For 14 point defects in crystals that contain selenium I have computed the maximum gap near the Fermi level and substitution energy with r2SCAN+D3(BJ), using GPAW 26.7.0. The results are collected in the table below.

\begin{tabular}{lrrrr}
\hline
crystal & crystal structure & defect & max. gap near the Fermi level (eV) & substitution energy (eV) \\
\hline
BiSbTeSe2 & Cm & Cl-doped, cell of 30 atoms & 0.6 & -0.2 \\
W2Se3S & P3m1 & Mo-doped, cell of 24 atoms & 1.0 & -0.3 \\
Se & P3\_221 & I-doped, cell of 27 atoms & 0.3 & 0.8 \\
MoSeS & P-6m2 & Ta-doped, cell of 24 atoms & 0.7 & -0.9 \\
InSbTe2Se & R3m & I-doped, cell of 35 atoms & 0.5 & -0.3 \\
Sb2Te2Se & R-3m & Si-doped, cell of 35 atoms & 0.2 & 2.0 \\
SnSe2 & CdI2 type & Rh-doped, cell of 27 atoms & 0.7 & 0.1 \\
GaSe & R3m & Bi-doped, cell of 28 atoms & 0.9 & 2.3 \\
HgSe & P3\_221 & Cl-doped, cell of 24 atoms & 0.7 & 0.0 \\
GaIn3TeSe3 & P3m1 & S-doped, cell of 32 atoms & 0.6 & -0.9 \\
ZrSe2 & CdI2 type & Ti-doped, cell of 27 atoms & 0.5 & 1.0 \\
BiSb3Te3Se3 & R3m & S-doped, cell of 30 atoms & 0.4 & -0.2 \\
Mo2TeSeS2 & P3m1 & Sb-doped, cell of 24 atoms & 0.2 & 1.8 \\
MoSe2 & R3m & As-doped, cell of 36 atoms & 0.8 & 1.5 \\
\hline
\end{tabular}

The mean maximum gap near the Fermi level is 0.4 eV for the 6 crystals that contain tellurium and 0.7 eV for all the others. I have looked for a pattern linking substitution energy and maximum gap near the Fermi level in these data and found none that is clear.

Each defect is taken as neutral, and atoms are exchanged with the pure elements when computing its energy.